# Computed maximum gap near the Fermi level and maximum atomic spin moment for a set of point defects in crystals that contain silicon

Listed below are 8 point defects in crystals that contain silicon with their maximum gap near the Fermi level and maximum atomic spin moment, calculated in GPAW 26.7.0 at the WC level. Structural relaxation was done in advance, with PBEsol.

```
crystal    crystal structure                                      defect  max. gap near the Fermi level (eV)  max. spin moment of an atom (μB)
SiGeO4                  P2_1                Ge vacancy, cell of 23 atoms                               2.541                             0.582
Si3N4                  I-43d                 N vacancy, cell of 27 atoms                               1.870                             0.099
ZnSiO3                  Ibam                                      25% In                               2.464                             0.151
TiSiC2                  P3m1                   P-doped, cell of 36 atoms                               0.620                             0.113
Si3Ge3N8                  R3                   C-doped, cell of 28 atoms                               1.670                             0.234
Si2GeN4                   Cc            N interstitial, cell of 29 atoms                               1.230                             0.169
SiO2                      C2  Si vacancy (site 1 of 3), cell of 23 atoms                               3.579                             0.445
Li2BeSiO4             C222_1                                     12.5% F                               2.726                             0.270
```

In the table, the maximum gap near the Fermi level of the Si vacancy in SiO2 (3.579 eV) is the largest, and that of P-doped TiSiC2 (0.620 eV) the smallest. The maximum atomic spin moment and the maximum gap near the Fermi level tend to rise together: where the maximum atomic spin moment is larger, the maximum gap near the Fermi level is mostly larger as well. The tendency does not hold for C-doped Si3Ge3N8 compared with ZnSiO3 with 25% In. Although the maximum atomic spin moment of C-doped Si3Ge3N8 is larger, at 0.234 μB against 0.151 μB, its maximum gap near the Fermi level of 1.670 eV is smaller than the 2.464 eV of ZnSiO3 with 25% In. The mean maximum gap near the Fermi level is 2.828 eV among the 4 crystals that contain oxygen and 1.347 eV among the others.